Minimum direct gaps of crystals that contain magnesium

Using LDA in SIESTA, we obtained the minimum direct gaps of 15 crystals that contain magnesium. The table shows them. The crystal structures were relaxed with PBEsol beforehand. Mean atomic masses are taken from the formula alone.

| crystal | structure | minimum direct gap (eV) | mean atomic mass (u) |
|---|---|---|---|
| MgF2 | rutile | 6.629 | 20.8 |
| Ca2MgP2H4O10 | P-1 | 5.642 | 17.4 |
| MgAl2O4 | Imma | 4.668 | 20.3 |
| Ca2MgAs2H4O10 | P-1 | 3.896 | 22.0 |
| MgTa2O6 | P-42_1m | 3.206 | 53.6 |
| LiMg6GaO8 | P4/mmm | 3.011 | 21.9 |
| Ca2MgSb2H4O10 | P-1 | 2.762 | 26.9 |
| Mg4Zn3O7 | Cm | 2.703 | 29.0 |
| MgV2O6 | C2/m | 2.659 | 24.7 |
| Mg2SeS | Pmmn | 1.901 | 39.9 |
| Mg6SO5 | P2/m | 1.762 | 21.5 |
| MgZn2O3 | Cmc2_1 | 1.642 | 33.8 |
| Ca2MgBi2H4O10 | P-1 | 1.419 | 36.1 |
| MgPb2Se3 | P-3m1 | 0.543 | 112.6 |
| MgPbSeS | Pmm2 | 0.188 | 85.6 |

In most cases, a higher mean atomic mass goes with a smaller minimum direct gap. MgTa2O6 and Mg6SO5 go against this trend. The mean atomic mass of MgTa2O6 is higher (53.6 u against 21.5 u). Yet its minimum direct gap is larger: 3.206 eV against 1.762 eV.